**Films that contain oxygen: band gap and surface energy**

For this report, the band gap and surface energy of 15 films that contain oxygen were calculated with PBE using VASP, and the results are collected in the following table.

| crystal | crystal structure | film | band gap (eV) | surface energy (J/m²) |
|---|---|---|---|---|
| ZrHfO4(100) | Cmmm | 10.4 Å | 2.57 | 1.1 |
| LiNO2(010) | Imm2 | 12.9 Å | 1.89 | 0.2 |
| Na2CuO2(010) | Immm | 9.1 Å | 0.00 | 0.6 |
| Al2O3(110) | C2/m | 11.4 Å | 3.27 | 1.9 |
| LuScO3(001) | C2/m | 5.9 Å | 3.72 | 0.9 |
| SiO2(110) | C222_1 | 4.4 Å | 5.41 | 0.5 |
| LaLuO3(100) | Pnma | 12.0 Å | 3.18 | 1.0 |
| LiMnAsO4(100) | I-4 | 7.5 Å | 1.56 | 0.5 |
| MgCu2O3(010) | Pmmn | 19.0 Å | 0.00 | 1.2 |
| HfO2(010) | Pca2_1 | 15.2 Å | 3.57 | 1.8 |
| TiGeO4(100) | Cmmm | 13.0 Å | 1.62 | 0.4 |
| VAlO4(100) | I-4m2 | 7.4 Å | 1.32 | 0.1 |
| LuYO3(11-20) | P-3m1 | 7.2 Å | 2.66 | 1.4 |
| YNbO4(110) | C2/c | 9.6 Å | 3.49 | 1.0 |
| NaInO2(10-10) | R-3m | 5.7 Å | 0.69 | 1.4 |

In this table, the band gap and the surface energy do not seem to be related in any clear way.